## Density, formation energy, volume per atom and density of states near the Fermi level for a set of crystals that contain barium

Below are 12 crystals that contain barium with their density, formation energy, volume per atom and density of states near the Fermi level, as calculated using the unnamed code with r2SCAN.

| crystal | structure | density (g/cm³) | formation energy (eV/atom) | volume per atom (Å³) | DOS within 0.2 eV of the Fermi level (states/eV per atom) |
|---|---|---|---|---|---|
| Ba3Cu | Cmmm | 3.6 | 0.09 | 54.269 | 1.35 |
| Ba3C | P6_3/mcm | 3.6 | 0.24 | 48.672 | 0.78 |
| Ba3LaBi2 | Immm | 6.3 | -0.93 | 42.752 | 0.83 |
| Ba3LaAs2 | Immm | 5.4 | -1.04 | 35.587 | 0.76 |
| Ba2CuS3 | P-6 | 3.5 | -1.32 | 34.714 | 1.02 |
| Ba3GaO | Pm-3m | 5.2 | -1.29 | 31.994 | 0.94 |
| BaSrPCl | P4/mmm | 3.8 | -1.88 | 31.713 | 0.06 |
| BaAlGe | P-6m2 | 4.6 | -0.57 | 28.483 | 0.48 |
| BaHfAs2 | R-3m | 7.3 | -1.28 | 26.614 | 0.13 |
| Ba2MoO4 | I4/mmm | 6.7 | -2.67 | 15.495 | 0.39 |
| BaNi3O4 | Cmmm | 5.4 | -1.45 | 14.615 | 0.44 |
| Ba2LiRuO6 | Fm-3m | 6.1 | -2.08 | 13.063 | 0.58 |

- At the top of the formation energy range sits Ba3C with 0.24 eV/atom. At the bottom is Ba2MoO4 with -2.67 eV/atom.
- By and large, formation energy increases along with volume per atom across these crystals.
- Compare Ba2CuS3 with BaAlGe. The volume per atom of Ba2CuS3 is larger (34.714 Å³ against 28.483 Å³), yet its formation energy (-1.32 eV/atom) is lower than that of BaAlGe (-0.57 eV/atom).
- Likewise, BaSrPCl shows a larger volume per atom than BaHfAs2 (31.713 Å³ vs. 26.614 Å³), while its formation energy is lower (-1.88 eV/atom vs. -1.28 eV/atom).